Mean nearest-neighbour distance and density of crystals that contain nickel

For 14 crystals that contain nickel, mean nearest-neighbour distance and density were calculated with PBE, using CP2K. The atomic mass column is taken from the chemical formula alone.

```
crystal              mean atomic mass (u)  mean nearest-neighbour distance (Å)  density (g/cm³)
ZnNiAuPt (F-43m)                    129.0                                2.662             14.8
NiIr (P4/mmm)                       125.5                                2.602             16.3
NiPd3Pt2Si3 (Amm2)                   94.7                                2.418             11.1
NiPtRu6Si4 (Pm)                      81.0                                2.445             10.1
Zn5Ni4Pt (C2/m)                      75.7                                2.520              9.9
NiAs2 (Pnnm)                         69.5                                2.373              6.8
NiPdSiGe (P4mm)                      66.5                                2.393              7.8
LuNiBC (P4/nmm)                      64.1                                1.857              9.2
Ni2Ge (P6_3/mmc)                     63.3                                2.413              8.7
NiPdSi2 (Pmc2_1)                     55.3                                2.352              6.7
Al8NiCuMo2 (P4/mmm)                  44.2                                2.562              4.2
CoNi2RuSi8 (Cmmm)                    41.8                                2.342              5.1
NiP2 (C2/c)                          40.2                                2.211              4.5
Co2Ni3Si10 (I4/mmm)                  38.3                                2.321              4.9
```

A larger mean nearest-neighbour distance is mostly found in crystals whose mean atomic mass is higher. NiAs2 does not fit this trend. Its mean atomic mass is higher than that of Al8NiCuMo2 (69.5 u against 44.2 u), yet its mean nearest-neighbour distance is smaller (2.373 Å against 2.562 Å). With almost equal mean atomic mass (64.1 u and 63.3 u), LuNiBC and Ni2Ge still differ in mean nearest-neighbour distance, at 1.857 Å and 2.413 Å. PBE usually gives volumes slightly larger than measured, and so densities slightly too low. Not every crystal here is known to be makeable. Calculations of this kind cannot settle that, and some of these crystals exist only on paper.